Calculated values of the band gaps are presented for 13 crystals of space group R-3m. The calculations were carried out with GPAW at the MS2 level. The geometries used here were obtained from earlier relaxations with PBE. The mean atomic mass is not a calculated quantity but follows directly from the chemical formula.

| crystal | mean atomic mass (u) | band gap (eV) |
|---|---|---|
| Zn2Al3GaO8 | 29.24 | 3.5 |
| SrMgI4 | 103.25 | 2.4 |
| Sr2BrN | 67.29 | 2.1 |
| NaInO2 | 42.45 | 2.1 |
| Li4IN | 28.11 | 1.9 |
| Sr2NF | 52.06 | 1.6 |
| SiGe | 50.36 | 0.8 |
| Pb2SeS | 131.36 | 0.5 |
| TaNbC2 | 74.47 | 0.0 |
| CuPt | 129.31 | 0.0 |
| CaGa2As2 | 65.87 | 0.0 |
| MgAl | 25.64 | 0.0 |
| Al4CoNiRu2 | 53.46 | 0.0 |

The mean atomic mass and the band gap do not appear to be related in any systematic way here. Averaged over the 3 crystals that contain strontium, the band gap is 2.0 eV. For the other crystals the mean is 0.9 eV.